**Table of mean nearest-neighbour distance and Young's modulus for crystals that contain nickel**

The mean nearest-neighbour distance and Young's modulus given here for 12 crystals that contain nickel were calculated, with MEAM as the method and LAMMPS 22 Jul 2025 as the code.

<table>
<tr><th>crystal</th><th>structure</th><th>mean nearest-neighbour distance (Å)</th><th>Young's modulus (GPa)</th></tr>
<tr><td>Al2CoNi</td><td>P2_1</td><td>2.389</td><td>142</td></tr>
<tr><td>Al2CoNi</td><td>P2/m</td><td>2.462</td><td>220</td></tr>
<tr><td>Fe6Co5Ni</td><td>Pmmm</td><td>2.467</td><td>200</td></tr>
<tr><td>NiPt7</td><td>P2/m</td><td>2.703</td><td>190</td></tr>
<tr><td>MnNi4</td><td>I4/mmm</td><td>2.493</td><td>203</td></tr>
<tr><td>Ni3Pd</td><td>Pmmn</td><td>2.530</td><td>200</td></tr>
<tr><td>Ni7Pd</td><td>P2/m</td><td>2.501</td><td>219</td></tr>
<tr><td>Mn2CoNi5</td><td>Pmmm</td><td>2.506</td><td>193</td></tr>
<tr><td>Fe2CoNi5</td><td>Pmmm</td><td>2.506</td><td>238</td></tr>
<tr><td>Fe4Co3Ni</td><td>Im-3m</td><td>2.470</td><td>186</td></tr>
<tr><td>Mn2Co3Ni3</td><td>P-4m2</td><td>2.513</td><td>191</td></tr>
<tr><td>Fe4CoNi</td><td>Pm</td><td>2.445</td><td>181</td></tr>
</table>

No clear tendency links the mean nearest-neighbour distance to the Young's modulus in this table. The Young's modulus ranges from 142 GPa for Al2CoNi (P2_1) to 238 GPa for Fe2CoNi5.